## Crystals of two elements and their calculated elastic constant C12 and elastic constant C33

What you see in the table are the elastic constant C12 and elastic constant C33 of 6 crystals of two elements, calculated with PBE+D3(BJ) using VASP.

| crystal | structure | C12 (GPa) | C33 (GPa) |
|---|---|---|---|
| HfO2 | P6_3mc | 94.4 | 31.46 |
| SnO | P4/nmm | 82.6 | 41.47 |
| SnS2 | P6_3mc | 32.7 | 30.77 |
| HfS2 | P6_3mc | 28.3 | 41.68 |
| HfSe2 | P6_3mc | 24.7 | 42.70 |
| HfTe2 | P6_3mc | 14.8 | 47.91 |

As a rough pattern, crystals with a higher elastic constant C12 tend to have a lower elastic constant C33, though not every pair follows it. One pair that breaks the pattern is HfO2 and SnS2. The elastic constant C12 of HfO2 is 94.4 GPa and that of SnS2 is 32.7 GPa, yet the elastic constant C33 of HfO2, 31.46 GPa, is higher than the 30.77 GPa of SnS2. In the series HfO2 94.4 GPa, HfS2 28.3 GPa, HfSe2 24.7 GPa, HfTe2 14.8 GPa we swap one element for the next one down its group, and each swap lowers the elastic constant C12.